**Computed lattice parameter a and density of states near the Fermi level for a set of crystals of space group P-3m1 that contain nitrogen**

Listed below are 9 crystals of space group P-3m1 that contain nitrogen and their lattice parameter a and density of states near the Fermi level, each computed in VASP 6.6.1 with PBEsol.

```
crystal   a (Å)  DOS within 0.2 eV of the Fermi level (states/eV per atom)
ZrW2N3     3.08                                                      0.430
Ti2CrCN2   2.99                                                      0.305
Hf2MoN3    3.16                                                      0.438
ZrSi2N3    2.86                                                      0.254
ZrTi2N3    3.06                                                      0.358
V2CN       2.78                                                      0.816
ZrTaN2     3.00                                                      0.406
ZrMoCN     3.02                                                      0.577
HfTa2N3    3.11                                                      0.363
```

- The lowest density of states near the Fermi level was calculated for ZrSi2N3, 0.254 states/eV per atom, whereas V2CN reaches the highest density of states near the Fermi level in the set, 0.816 states/eV per atom.
- No tendency linking the lattice parameter a to the density of states near the Fermi level could be identified from these data.
- For the subset of 3 crystals that contain carbon, the average density of states near the Fermi level amounts to 0.566 states/eV per atom, whereas the other crystals average 0.375 states/eV per atom.